## Shear modulus, transverse speed of sound and volume per atom of crystals of two elements

For 13 crystals of two elements, shear modulus, transverse speed of sound and volume per atom as calculated with PET-OMat-S using UPET.

<table>
<tr><th>crystal</th><th>shear modulus (GPa)</th><th>transverse speed of sound (km/s)</th><th>volume per atom (Å³)</th></tr>
<tr><td>Ge3N4 (Fd-3m)</td><td>159.2</td><td>5.0</td><td>10.24</td></tr>
<tr><td>Si11Ge (C222)</td><td>42.1</td><td>3.5</td><td>15.62</td></tr>
<tr><td>Mn3Ga (Pm-3n)</td><td>103.7</td><td>3.5</td><td>11.62</td></tr>
<tr><td>Al5Ni2 (R-3m)</td><td>45.9</td><td>3.3</td><td>14.18</td></tr>
<tr><td>Co2Os (C2/c)</td><td>133.8</td><td>3.0</td><td>11.74</td></tr>
<tr><td>SiSn (P-6m2)</td><td>34.6</td><td>2.8</td><td>27.92</td></tr>
<tr><td>CoSn (P6/mmm)</td><td>62.6</td><td>2.7</td><td>17.11</td></tr>
<tr><td>BaSi2 (P-3m1)</td><td>29.7</td><td>2.7</td><td>25.75</td></tr>
<tr><td>CoCu4 (I4/m)</td><td>56.7</td><td>2.5</td><td>11.61</td></tr>
<tr><td>Mg2Pd (P6_222)</td><td>24.9</td><td>2.4</td><td>19.25</td></tr>
<tr><td>LiHf2 (I4/mmm)</td><td>28.7</td><td>1.7</td><td>20.71</td></tr>
<tr><td>Bi3Sb (Pm)</td><td>14.2</td><td>1.3</td><td>35.59</td></tr>
<tr><td>Au4W (I4/m)</td><td>17.5</td><td>1.0</td><td>17.46</td></tr>
</table>

- Bi3Sb has the largest volume per atom (35.59 Å³), and Ge3N4 has the smallest volume per atom (10.24 Å³).
- Crystals with a larger volume per atom mostly have a lower shear modulus.
- SiSn and Au4W go against this. SiSn has the larger volume per atom (27.92 Å³ against 17.46 Å³) but a higher shear modulus (34.6 GPa against 17.5 GPa).
- Volume per atom hardly separates Co2Os and CoCu4 (11.74 Å³, 11.61 Å³), but shear modulus does (133.8 GPa, 56.7 GPa).